## Calculated mean nearest-neighbour distance and formation energy of crystals of space group R3m that contain arsenic

The table below lists the mean nearest-neighbour distance and formation energy of 6 crystals of space group R3m that contain arsenic. I calculate all values with r2SCAN in the unnamed code.

```
crystal        mean nearest-neighbour distance (Å)  formation energy (eV/atom)
AlGa4As4N                                    2.293                       -0.37
Ga2In2SbAs3                                  2.547                       -0.31
In4SbAs2P                                    2.638                       -0.32
AgAsSeS                                      2.669                       -0.08
Ga2In2Bi2SbAs                                2.705                       -0.10
Cs4CdAsP                                     3.132                       -0.52
```

Cs4CdAsP has the lowest formation energy, -0.52 eV/atom, and AgAsSeS the highest, -0.08 eV/atom. In this table, the formation energy does not follow the mean nearest-neighbour distance in any clear way. In4SbAs2P has a formation energy of -0.32 eV/atom and AgAsSeS one of -0.08 eV/atom, although their mean nearest-neighbour distance is almost the same (2.638 Å and 2.669 Å).